Computed density of states near the Fermi level, minimum optical phonon frequency, mean nearest-neighbour distance and lattice parameter c for a set of crystals with the rutile structure

Listed below are 9 crystals with the rutile structure with their density of states near the Fermi level, minimum optical phonon frequency, mean nearest-neighbour distance and lattice parameter c. All values were computed with HSE06 using the unnamed code.

```
crystal	DOS within 0.2 eV of the Fermi level (states/eV per atom)	min. optical phonon at Γ (cm⁻¹)	mean nearest-neighbour distance (Å)	c (Å)
IrSe2	0.9	-95	2.45	3.878
IrS2	0.7	-87	2.32	3.674
TiSe2	0.1	-68	2.47	3.546
RuSe2	0.3	-56	2.42	3.831
RuS2	0.3	-45	2.29	3.643
VS2	0.5	53	2.26	3.134
Ti2N	0.3	72	2.06	3.001
IrO2	0.4	191	1.95	3.134
RuO2	0.2	205	1.91	3.096
```

Crystals with a higher minimum optical phonon frequency tend to have a smaller mean nearest-neighbour distance. An exception is TiSe2. With a higher minimum optical phonon frequency than IrSe2 (-68 cm⁻¹ and -95 cm⁻¹), it has the larger mean nearest-neighbour distance (2.47 Å and 2.45 Å). Averaged over the 3 crystals that contain selenium, the minimum optical phonon frequency is -73 cm⁻¹. The remaining crystals average 65 cm⁻¹. The minimum optical phonon frequency decreases at every step along RuO2 205 cm⁻¹, RuS2 -45 cm⁻¹, RuSe2 -56 cm⁻¹, where a single element is replaced by the one below it in the same group. Of all entries, RuO2 has the highest minimum optical phonon frequency, at 205 cm⁻¹. IrSe2 has the lowest, at -95 cm⁻¹. Negative entries in the table denote imaginary phonon frequencies. Their presence indicates that the structure is not stable in this form.